The lattice parameter a and longitudinal speed of sound in this table belong to 10 crystals of the CsCl type and result from calculations with PET-OMAD-S in UPET 0.3.1.

| crystal | a (Å) | longitudinal speed of sound (km/s) |
|---|---|---|
| PtSi | 3.0523 | 4.026 |
| ReMo | 3.1067 | 5.239 |
| ScNi | 3.1208 | 5.528 |
| ScCu | 3.2094 | 5.152 |
| MgAu | 3.2542 | 3.464 |
| ScZn | 3.2999 | 5.046 |
| ScAu | 3.3537 | 3.883 |
| ScAg | 3.3803 | 4.421 |
| LuMg | 3.6634 | 3.420 |
| CsCl | 4.0632 | 2.774 |

Sort the table by longitudinal speed of sound, and the lattice parameter a mostly decreases along it. ScCu and PtSi go against the tendency. The longitudinal speed of sound of ScCu is higher (5.152 km/s, compared with 4.026 km/s), and still its lattice parameter a is larger: 3.2094 Å compared with 3.0523 Å.